For 9 crystals of four elements, the table reports the volume per atom and degree of spin polarisation near the Fermi level. All entries come from PBE+D3(BJ) calculations that we run in VASP.

| crystal | volume per atom (Å³) | degree of spin polarisation (%) |
|---|---|---|
| Co3Ni2Si3Ge2 (Cmmm) | 11.9 | 16.36 |
| NbVTeS3 (P3m1) | 19.3 | 3.99 |
| NbReTe2Se2 (P3m1) | 22.3 | 4.06 |
| VWTeS3 (P3m1) | 18.3 | 46.39 |
| VPt2Te2Se4 (P-3m1) | 21.6 | 68.68 |
| NbVSe2S2 (P-6m2) | 18.8 | 28.21 |
| VSbAs2I2 (P-6m2) | 26.8 | 34.15 |
| NbReSe3S (P3m1) | 19.6 | 6.78 |
| TaFeP2Cl2 (P-6m2) | 16.5 | 12.28 |

The degree of spin polarisation near the Fermi level ranges from 3.99 % for NbVTeS3 to 68.68 % for VPt2Te2Se4. The entries do not reveal a consistent dependence of the volume per atom on the degree of spin polarisation near the Fermi level. For the 5 entries that contain vanadium, the average degree of spin polarisation near the Fermi level comes to 36.28 %, while the remaining entries average 9.87 %.